The table lists surface energy and mean nearest-neighbour distance for 11 films that contain arsenic. All values were calculated with MACE-MPA-0 in MACE 0.3.16.

\begin{tabular}{lrrrr}
\hline
crystal & crystal structure & film & surface energy (J/m²) & mean nearest-neighbour distance (Å) \\
\hline
Na2LiGaAs2(110) & Cmce & 4.6 Å & 0.51 & 2.640 \\
Al2InSb2As(100) & I-4m2 & 6.4 Å & 0.45 & 2.598 \\
Ga3Sb2As(11-20) & P3m1 & 4.2 Å & 0.38 & 2.546 \\
AlGaIn3As5(11-20) & R3m & 8.4 Å & 0.46 & 2.543 \\
KFeNiAs2(100) & I-4m2 & 5.7 Å & 0.77 & 2.508 \\
GaIn2As2P(100) & Imm2 & 8.4 Å & 0.48 & 2.478 \\
ThCo2As2(100) & P4/nmm & 6.2 Å & 1.21 & 2.456 \\
AlAs(110) & zinc blende & 6.1 Å & 0.65 & 2.443 \\
NiAs(11-20) & NiAs type & 3.6 Å & 0.74 & 2.338 \\
Ga2AsN(11-20) & P3m1 & 7.3 Å & 0.25 & 2.054 \\
AlGaAsN(11-20) & P3m1 & 5.4 Å & 0.44 & 2.017 \\
\hline
\end{tabular}

Na2LiGaAs2(110) has the largest mean nearest-neighbour distance in the table, 2.640 Å. AlGaAsN(11-20) has the smallest, 2.017 Å. Across these crystals, mean nearest-neighbour distance does not follow surface energy in any clear way.